Results for sheets that contain chromium: maximum atomic spin moment and energy above the bulk

This entry records the maximum atomic spin moment and energy above the bulk of 13 sheets that contain chromium. The values came from rev-vdW-DF2 calculations run in VASP 6.6.1.

<table>
<tr><th>crystal</th><th>form</th><th>max. spin moment of an atom (μB)</th><th>energy above the bulk (J/m²)</th></tr>
<tr><td>CrSiTe3</td><td>single layer</td><td>3.02</td><td>0.3</td></tr>
<tr><td>CrBiS2Br2</td><td>2 layers</td><td>2.98</td><td>0.2</td></tr>
<tr><td>CrSbS3</td><td>single layer</td><td>2.87</td><td>0.3</td></tr>
<tr><td>VCrCl6</td><td>single layer</td><td>2.87</td><td>0.2</td></tr>
<tr><td>Cr3InCl4O4</td><td>2 layers</td><td>2.85</td><td>0.2</td></tr>
<tr><td>CrPS4</td><td>2 layers</td><td>2.77</td><td>0.3</td></tr>
<tr><td>TaCrTe4</td><td>2 layers</td><td>2.69</td><td>0.4</td></tr>
<tr><td>CrTe2</td><td>2 layers</td><td>2.67</td><td>0.6</td></tr>
<tr><td>TiCrTe4</td><td>2 layers</td><td>2.65</td><td>0.4</td></tr>
<tr><td>HfCrTe2S2</td><td>2 layers</td><td>2.58</td><td>0.4</td></tr>
<tr><td>NbCrTe4</td><td>single layer</td><td>2.55</td><td>0.4</td></tr>
<tr><td>CrPI</td><td>2 layers</td><td>2.38</td><td>0.4</td></tr>
<tr><td>CrPCl</td><td>single layer</td><td>2.36</td><td>0.4</td></tr>
</table>

Of the crystals in the table, CrSiTe3 had the largest maximum atomic spin moment (3.02 μB) and CrPCl the smallest maximum atomic spin moment (2.36 μB). The table showed a tendency for the maximum atomic spin moment to be smaller in crystals whose energy above the bulk was higher. Against this tendency, the maximum atomic spin moment of CrTe2 (2.67 μB) was larger than that of CrPI (2.38 μB), even though CrTe2 had the higher energy above the bulk (0.6 J/m² against 0.4 J/m²).